The table below lists the degree of spin polarisation near the Fermi level, density of states near the Fermi level and net spin moment per atom of 8 crystals of space group P-3m1, all calculated with PBE in GPAW.

| crystal | degree of spin polarisation (%) | DOS within 0.2 eV of the Fermi level (states/eV per atom) | net moment per atom (μB) |
|---|---|---|---|
| Hf4Cr2BN | 6 | 0.9 | 0.543 |
| MnFe5 | 9 | 1.4 | 0.867 |
| TiAl3Co2 | 13 | 0.9 | 0.181 |
| Zr2CrCN2 | 31 | 0.3 | 0.390 |
| Fe5Pt | 56 | 1.0 | 2.266 |
| Fe5Ni | 56 | 1.1 | 2.236 |
| Fe3Co2Ni | 75 | 1.2 | 2.087 |
| Cs2MnAuCl6 | 82 | 0.5 | 0.400 |

In general, a higher density of states near the Fermi level goes along with a larger net spin moment per atom in this set. MnFe5 and Fe5Pt go against this: MnFe5 has the higher density of states near the Fermi level of the two (1.4 states/eV per atom against 1.0 states/eV per atom), yet its net spin moment per atom is smaller (0.867 μB against 2.266 μB). The 4 crystals that contain iron have a mean net spin moment per atom of 1.864 μB, while the remaining ones average 0.379 μB. Among the entries, Fe5Pt has the largest net spin moment per atom at 2.266 μB, while TiAl3Co2 has the smallest, at 0.181 μB.